## Table of change in volume per atom and distance to the site's neighbours: point defects in crystals that contain platinum

Calculated values of change in volume per atom and distance to the site's neighbours are given below for 18 point defects in crystals that contain platinum. All calculations used MACE-MPA-0 and were run in MACE 0.3.16.

```
crystal,crystal structure,defect,change in volume (%),mean distance to neighbours (Å)
LiPt2,cubic Laves,"Mg-doped, cell of 24 atoms",0.5,3.12
Pt3Sn4,R-3m,25% Pb,3.2,2.97
Ti2GaPt2Sb,I-42d,"Sc-doped, cell of 24 atoms",1.2,2.93
Ag3Pt,Cu3Au type,"Pd-doped, cell of 32 atoms",0.0,2.90
Ti2Pt2SiGe,R3m,"Zr-doped, −0.8% biaxial strain in the (0001) plane, cell of 24 atoms",0.8,2.86
V3Pt,Pm-3n,"W-doped, cell of 32 atoms",0.7,2.82
PtSi,Pnma,12.5% Sb,4.5,2.77
MnPt3,Cu3Au type,"Al-doped, cell of 32 atoms",-0.2,2.75
Pt2SiGe,P2_1/m,6.25% Zn,0.4,2.73
CoCu2Pt3,P3m1,8.33% Ir,-0.3,2.72
Ni3Pt2Ru,C2/m,5.56% Cu,0.2,2.67
Pt2Ir2Si3Ge,Pm,8.33% As,0.8,2.65
Fe2Ni3Pt3,P4mm,8.33% Cu,0.2,2.64
MnCoNi3Pt3,P4mm,8.33% Fe,-0.9,2.62
NiPtIr2Si4,Pm,6.25% Ga,0.6,2.62
Co3Cu3Pt2,P-4m2,25% Ir,-0.8,2.61
GaPt,P2_13,"Si-doped, cell of 32 atoms",-0.4,2.58
PtSnSe,P2_13,"As-doped, cell of 24 atoms",-1.5,2.55
```

Crystals whose distance to the site's neighbours is larger mostly show a larger change in volume per atom as well. Compare Pd-doped Ag3Pt with Pt2Ir2Si3Ge with 8.33% As: distance to the site's neighbours 2.90 Å against 2.65 Å, change in volume per atom 0.0 % against 0.8 %. Here the larger distance to the site's neighbours comes with a smaller change in volume per atom, contrary to the tendency. Of the crystals listed, PtSi with 12.5% Sb has the largest change in volume per atom (4.5 %) and As-doped PtSnSe the smallest (-1.5 %).